## Computed values for crystals of space group I4/mmm: c-axis product of resistivity and mean free path and formation energy

Below are the c-axis product of resistivity and mean free path and formation energy of 11 crystals of space group I4/mmm. All values come from calculations with PBEsol in the unnamed plane-wave code.

| crystal | c-axis product of resistivity and mean free path (×10⁻¹⁶ Ω m²) | formation energy (eV/atom) |
|---|---|---|
| ZrCu2Si2 | 25.5 | -0.546 |
| TaPt2 | 14.4 | -0.750 |
| TaPd2 | 13.9 | -0.465 |
| TiAl2 | 13.8 | -0.258 |
| TiMoGe | 11.5 | -0.473 |
| CaNi2P2 | 9.9 | -0.947 |
| RbS2 | 9.7 | -0.536 |
| AgAu3 | 9.0 | -0.044 |
| LaCo2Ge2 | 8.7 | -0.631 |
| Cu3Pt | 8.1 | -0.114 |
| Pt2Si | 6.3 | -0.750 |

No clear connection between the formation energy and the c-axis product of resistivity and mean free path can be read from this table. The formation energy of ZrCu2Si2 (-0.546 eV/atom) is close to that of RbS2 (-0.536 eV/atom). Their c-axis product of resistivity and mean free path, however, differs clearly, at 25.5 ×10⁻¹⁶ Ω m² against 9.7 ×10⁻¹⁶ Ω m².